The table lists the electron affinity, ionisation energy and minimum direct gap of 7 films that contain selenium, calculated with LAK in VASP 6.6.1. The geometries were taken from an earlier relaxation with LDA.

| crystal | crystal structure | film | electron affinity (eV) | ionisation energy (eV) | minimum direct gap (eV) |
|---|---|---|---|---|---|
| Bi3SbTe5Se(010) | Cm | 4.3 Å | 3.378 | 4.70 | 1.33 |
| Sn2Pb5Se7(110) | – | 15 Å, Sn at the surface | 4.350 | 4.83 | 0.48 |
| TlSe(101) | I4/mcm | 10.3 Å | 4.275 | 5.20 | 1.13 |
| Ag2Se(100) | Cmcm | 9.0 Å | 4.494 | 5.68 | 1.20 |
| CdSe(10-10) | wurtzite | 14.8 Å | 4.147 | 5.92 | 1.77 |
| Zn3Cd2Se2S3(11-20) | R3m | 3.9 Å | 3.312 | 6.19 | 2.88 |
| BeSe(110) | zinc blende | 5.4 Å | 3.830 | 6.39 | 3.04 |

The calculations placed BeSe(110) at the top of the range in minimum direct gap, with 3.04 eV, and Sn2Pb5Se7(110) at the bottom, with 0.48 eV. In general, a higher ionisation energy went together with a larger minimum direct gap, although not in every case. Against this tendency, the ionisation energy of TlSe(101) (5.20 eV) exceeded that of Bi3SbTe5Se(010) (4.70 eV), while the minimum direct gap of TlSe(101), at 1.13 eV, was smaller than that of Bi3SbTe5Se(010), at 1.33 eV.